Calculations with PBE in ABINIT gave the effective electron mass, mean nearest-neighbour distance, band gap and density of 7 crystals of space group Fm-3m, which are collected in this table. As is usual for PBE, the calculated band gaps tend to fall below measured values.

| crystal | electron mass (mₑ) | mean nearest-neighbour distance (Å) | band gap (eV) | density (g/cm³) |
|---|---|---|---|---|
| BiF3 | 0.55 | 2.50 | 3.95 | 9.13 |
| Sr2YSbO6 | 0.37 | 2.21 | 3.58 | 5.45 |
| Cs2SnBr6 | 0.46 | 2.95 | 1.39 | 4.03 |
| LiScAg2Cl6 | 0.37 | 2.67 | 1.64 | 3.34 |
| NaSbF6 | 0.94 | 1.97 | 4.89 | 2.78 |
| NaAsF6 | 0.94 | 1.83 | 5.11 | 2.54 |
| NaPF6 | 0.67 | 1.72 | 7.06 | 2.22 |

The 3 crystals that contain sodium had a mean effective electron mass of 0.85 mₑ, the others one of 0.44 mₑ. Where the effective electron mass was larger, the band gap was usually larger too. Cs2SnBr6 and Sr2YSbO6 went against this. With an effective electron mass of 0.46 mₑ, Cs2SnBr6 exceeded Sr2YSbO6, at 0.37 mₑ, yet the band gap of Cs2SnBr6 was 1.39 eV and thus smaller than the 3.58 eV of Sr2YSbO6.